### Crystals that contain scandium: effective electron mass and band gap

The following table gathers 10 crystals that contain scandium, together with their effective electron mass and band gap as calculated at the RPBE level in VASP. The structures entering these calculations come from an earlier relaxation with PBEsol. The mean atomic mass is included for comparison. It follows from the formula rather than from any calculation.

| crystal | structure | mean atomic mass (u) | electron mass (mₑ) | band gap (eV) |
|---|---|---|---|---|
| YScHf2O7 | C2 | 54.80 | 0.55 | 4.8 |
| ScHf2AlO7 | C2 | 49.17 | 2.10 | 4.2 |
| YSc2In2N5 | R-3m | 47.85 | 0.59 | 1.4 |
| Y6ScGaN8 | C2/m | 47.51 | 0.21 | 0.4 |
| ScInN2 | C2/m | 46.95 | 0.46 | 1.5 |
| Sc3In2N5 | Immm | 43.45 | 0.30 | 1.1 |
| ScAlIn2O6 | R3 | 39.76 | 0.34 | 2.8 |
| YSc2Ga2N5 | R-3m | 38.83 | 0.41 | 1.0 |
| Sc5InN6 | C2/m | 35.30 | 0.41 | 0.7 |
| YSc2Al2N5 | R-3m | 30.28 | 0.31 | 0.5 |

The effective electron mass ranges from 0.21 mₑ for Y6ScGaN8 up to 2.10 mₑ for ScHf2AlO7. Crystals with a larger effective electron mass tend to have a larger band gap as well. Contrary to this tendency, YSc2In2N5 has a larger effective electron mass than ScAlIn2O6 (0.59 mₑ against 0.34 mₑ), while its band gap is smaller (1.4 eV against 2.8 eV). A mean effective electron mass of 1.00 mₑ is found for the 3 crystals that contain oxygen, against 0.38 mₑ for all the others. The series YSc2Al2N5 0.31 mₑ, YSc2Ga2N5 0.41 mₑ, YSc2In2N5 0.59 mₑ shows what happens when one element moves down its group: the effective electron mass rises with every step.

Keep in mind that RPBE usually gives band gaps smaller than those found in measurements.